**Calculated mean nearest-neighbour distance, minimum direct gap and density of crystals of four elements**

The table lists the calculated mean nearest-neighbour distance, minimum direct gap and density of 7 crystals of four elements, obtained with MS2 in VASP. The mean atomic mass follows from the formula and is not a calculated result.

```
crystal           mean atomic mass (u)  mean nearest-neighbour distance (Å)  minimum direct gap (eV)  density (g/cm³)
Al3InSbP3 (Pmm2)                    51                                 2.45                    1.259            3.594
K3NaW2O6 (P-3)                      50                                 2.10                    2.250            4.079
Li2MoGeO6 (R-3)                     28                                 1.91                    2.743            4.856
Li2TaNbO6 (I4mm)                    38                                 1.93                    2.124            5.059
LaSc2AlO6 (R3)                      35                                 2.00                    4.786            5.069
ZrSi2GeO8 (C2/m)                    29                                 1.82                    3.417            5.106
ScNbPb2O6 (Amm2)                    65                                 2.04                    2.873            7.726
```

Crystals with a larger minimum direct gap tend to have a higher density. Against this tendency, LaSc2AlO6 has a larger minimum direct gap than ScNbPb2O6 (4.786 eV and 2.873 eV) and still a lower density (5.069 g/cm³ and 7.726 g/cm³). LaSc2AlO6 has the largest minimum direct gap in the table (4.786 eV), and Al3InSbP3 has the smallest minimum direct gap (1.259 eV).